Computed lattice parameter a and density for crystals with the rock-salt structure

For 10 crystals with the rock-salt structure, lattice parameter a and density were calculated with BLYP, using VASP. The results are tabulated below. Unlike the other columns, mean atomic mass is fixed by the formula.

| crystal | a (Å) | density (g/cm³) | mean atomic mass (u) |
|---|---|---|---|
| KBr | 6.825 | 2.49 | 59.50 |
| BiTe | 6.686 | 7.48 | 168.29 |
| NaI | 6.663 | 3.37 | 74.95 |
| LaTe | 6.632 | 6.07 | 133.25 |
| AlCl | 6.322 | 1.64 | 31.22 |
| YSb | 6.318 | 5.55 | 105.33 |
| TiTe | 5.788 | 6.01 | 87.73 |
| KF | 5.461 | 2.37 | 29.05 |
| LiCl | 5.225 | 1.97 | 21.20 |
| ZrN | 4.651 | 6.95 | 52.62 |

As a rule, the mean atomic mass is higher in crystals whose density is higher. ZrN and YSb break the pattern. Density: 6.95 g/cm³ for ZrN, 5.55 g/cm³ for YSb. Mean atomic mass: 52.62 u for ZrN, 105.33 u for YSb, so the mean atomic mass of ZrN is lower. YSb is less dense than ZrN although its atoms are heavier. The reason is space: its volume per atom is 31.53 Å³, against 12.57 Å³ for ZrN. Density is mean atomic mass over volume per atom, so the extra room decides it. Density is highest for BiTe, at 7.48 g/cm³, and lowest for AlCl, at 1.64 g/cm³. The 3 crystals that contain tellurium have a mean density of 6.52 g/cm³. The others average 3.48 g/cm³.